What follows is a table of 14 point defects in crystals that contain nickel. The maximum shift of a host atom and outward shift of the neighbours given for each were calculated in LAMMPS 22 Jul 2025 with MEAM.

| crystal | crystal structure | defect | max. shift of a host atom (Å) | mean outward shift of neighbours (Å) |
|---|---|---|---|---|
| TiAlNi2 | Heusler | Ti vacancy, cell of 31 atoms | 0.279 | −0.28 |
| Fe6Co5Ni | Pmmm | Co vacancy (site 2 of 3), cell of 23 atoms | 0.144 | −0.14 |
| Ti2Ni | antifluorite | Ni vacancy, cell of 23 atoms | 0.119 | −0.12 |
| Al3Co2Ni | P-3m1 | Co vacancy, cell of 35 atoms | 0.089 | −0.05 |
| NiPt3 | Cu3Au type | Ni-on-Pt antisite, cell of 32 atoms | 0.034 | −0.03 |
| Ni2Pd | P-3m1 | Pd vacancy, cell of 26 atoms | 0.047 | −0.02 |
| FeCoNi | P3m1 | Fe vacancy, +1.5% biaxial strain in the (0001) plane, cell of 26 atoms | 0.027 | −0.01 |
| Al3Ni2 | P-3m1 | Ni vacancy, cell of 29 atoms | 0.024 | −0.01 |
| Fe2Ni3 | R-3m | Ni vacancy (next to 12 Ni), cell of 34 atoms | 0.014 | 0.00 |
| NiCu2 | I4/mmm | Ni vacancy, cell of 26 atoms | 0.016 | 0.00 |
| MnNi3 | Cu3Au type | Ni vacancy, cell of 31 atoms | 0.056 | 0.00 |
| MnCo2Ni | Pmm2 | Ni-on-Co antisite (next to 6 Co, 4 Mn and 2 Ni), cell of 32 atoms | 0.010 | 0.00 |
| MnFeCo3Ni3 | R-3m | Fe-on-Mn antisite, cell of 32 atoms | 0.018 | 0.01 |
| NiPd | C2/m | Pd-on-Ni antisite (next to 7 Ni and 5 Pd), cell of 24 atoms | 0.045 | 0.03 |

Of all the crystals in the table, the Pd-on-Ni antisite in NiPd has the largest outward shift of the neighbours, 0.03 Å, and the Ti vacancy in TiAlNi2 the smallest, −0.28 Å. As a broad tendency, the crystals with the larger outward shift of the neighbours are those with the smaller maximum shift of a host atom, but the tendency admits exceptions. The Pd-on-Ni antisite in NiPd is an exception: its outward shift of the neighbours is larger than that of the Ni vacancy in Fe2Ni3 (0.03 Å against 0.00 Å), yet its maximum shift of a host atom is larger, 0.045 Å against 0.014 Å.